For 7 point defects in crystals that contain cadmium, we calculated the maximum gap near the Fermi level and maximum atomic spin moment with HSE06+D3(BJ), using VASP. The results are given below. Structural relaxation had been carried out with r2SCAN before the present calculations.

```
crystal     crystal structure                                      defect  max. gap near the Fermi level (eV)  max. spin moment of an atom (μB)
Mg2Cd2Te3S               Pmm2                  In-doped, cell of 32 atoms                                1.51                             0.093
Al2CdS4                   I-4                  Ge-doped, cell of 35 atoms                                2.23                             0.190
CdP2                   Pna2_1   P vacancy (site 1 of 2), cell of 23 atoms                                0.66                             0.219
ZnCd2SeS2                Imm2                  Au-doped, cell of 30 atoms                                1.12                             0.238
Mg6ZnCdO8                P2/m  Mg vacancy (site 4 of 4), cell of 31 atoms                                3.73                             0.268
Mg2CdSe2S              Cmc2_1                                    8.33% As                                1.45                             0.328
Mg3Zn2CdO6               P3m1  Mg vacancy (site 2 of 3), cell of 35 atoms                                1.51                             0.489
```

The maximum gap near the Fermi level and the maximum atomic spin moment show no clear relation in this set. Crystals that contain zinc, 3 in number, have a mean maximum atomic spin moment of 0.332 μB, whereas the others have one of 0.208 μB. The maximum atomic spin moment is largest for the Mg vacancy in Mg3Zn2CdO6 (0.489 μB) and smallest for In-doped Mg2Cd2Te3S (0.093 μB).